Ionisation energy and band gap of films that contain tellurium

Below are the ionisation energy and band gap of 6 films that contain tellurium, all calculated in PySCF at the LDA level. The geometries come from an earlier relaxation with r2SCAN.

```
crystal         crystal structure    film  ionisation energy (eV)  band gap (eV)
PdTeSe(11-20)                P3m1   3.9 Å                    4.78          0.545
InBiTe2(11-20)               R-3m   4.5 Å                    4.71          0.557
GeTe(11-20)                   R3m   6.3 Å                    5.30          0.649
Ge2TeSe(010)                   Cm   6.1 Å                    5.25          0.821
CdTe(10-10)              wurtzite  15.8 Å                    5.45          1.058
Cd2TeSe(11-20)               P3m1   4.4 Å                    5.94          2.173
```

Of all entries, Cd2TeSe(11-20) has the largest band gap, at 2.173 eV, while PdTeSe(11-20) has the smallest, at 0.545 eV. The band gap mostly rises with the ionisation energy: a higher ionisation energy tends to come with a larger band gap. PdTeSe(11-20) goes against this: its ionisation energy is higher than that of InBiTe2(11-20) (4.78 eV against 4.71 eV), yet its band gap is smaller (0.545 eV against 0.557 eV).